### A table of crystals of space group R3m that contain carbon with their mean nearest-neighbour distance, density of states near the Fermi level, Fermi velocity and formation energy

Calculations with SCAN in VASP 6.6.1 give the mean nearest-neighbour distance, density of states near the Fermi level, Fermi velocity and formation energy for the 7 crystals of space group R3m that contain carbon in the table below.

```
crystal,mean nearest-neighbour distance (Å),DOS within 0.2 eV of the Fermi level (states/eV per atom),mean Fermi velocity (×10⁵ m/s),formation energy (eV/atom)
TiCrC,2.00,0.78,2.517,-0.370
TiMoC,2.10,0.68,2.630,-0.459
V2AlC,2.18,0.52,3.360,-0.594
Nb2AlC,2.35,0.36,5.237,-0.601
Ta2AlC,2.33,0.31,6.143,-0.543
TiNbCN,2.16,0.34,6.444,-1.253
Si3C,2.02,0.15,6.644,0.278
```

Of all the crystals in the table, TiCrC has the highest density of states near the Fermi level, 0.78 states/eV per atom, and Si3C the lowest, 0.15 states/eV per atom. The density of states near the Fermi level and the Fermi velocity tend to move in opposite directions: crystals with a higher density of states near the Fermi level usually have a lower Fermi velocity. TiNbCN and Ta2AlC go against this. Although TiNbCN has the higher density of states near the Fermi level of the two (0.34 states/eV per atom and 0.31 states/eV per atom), its Fermi velocity of 6.444 ×10⁵ m/s is higher than the 6.143 ×10⁵ m/s of Ta2AlC. Of the crystals in the table, 3 contain titanium. Their mean density of states near the Fermi level is 0.60 states/eV per atom, while that of the others is 0.34 states/eV per atom. Along V2AlC 0.52 states/eV per atom, Nb2AlC 0.36 states/eV per atom, Ta2AlC 0.31 states/eV per atom, where a single element moves down its group, the density of states near the Fermi level decreases steadily.